This table records the calculated volume per atom, maximum zone-centre phonon frequency without LO shift, formation energy and minimum optical phonon frequency for 6 crystals of space group R-3m that contain tellurium. All calculations were done with LDA in VASP 6.6.1.

| crystal | volume per atom (Å³) | max. phonon at Γ, no LO shift (cm⁻¹) | formation energy (eV/atom) | min. optical phonon at Γ (cm⁻¹) |
|---|---|---|---|---|
| LiAlTe2 | 23.125 | 345 | -0.633 | 67 |
| SnPbTe2 | 31.508 | 111 | -0.320 | 36 |
| SrCaTe2 | 32.478 | 201 | -1.736 | 92 |
| CsYTe2 | 36.618 | 180 | -1.433 | 58 |
| SnSb2Te4 | 30.802 | 166 | -0.168 | 39 |
| RbYTe2 | 34.695 | 182 | -1.421 | 72 |

On the whole, the minimum optical phonon frequency was lower where the formation energy was higher, although the tendency was not strict. The tendency did not hold for LiAlTe2 and CsYTe2. Although the formation energy of LiAlTe2 was higher (-0.633 eV/atom, compared with -1.433 eV/atom), its minimum optical phonon frequency came out higher (67 cm⁻¹, compared with 58 cm⁻¹). The formation energy ranged from -1.736 eV/atom for SrCaTe2 to -0.168 eV/atom for SnSb2Te4, so these two crystals had the lowest and the highest formation energy in the set. We expected LDA to underestimate the volumes slightly, and therefore to give densities slightly above measured values.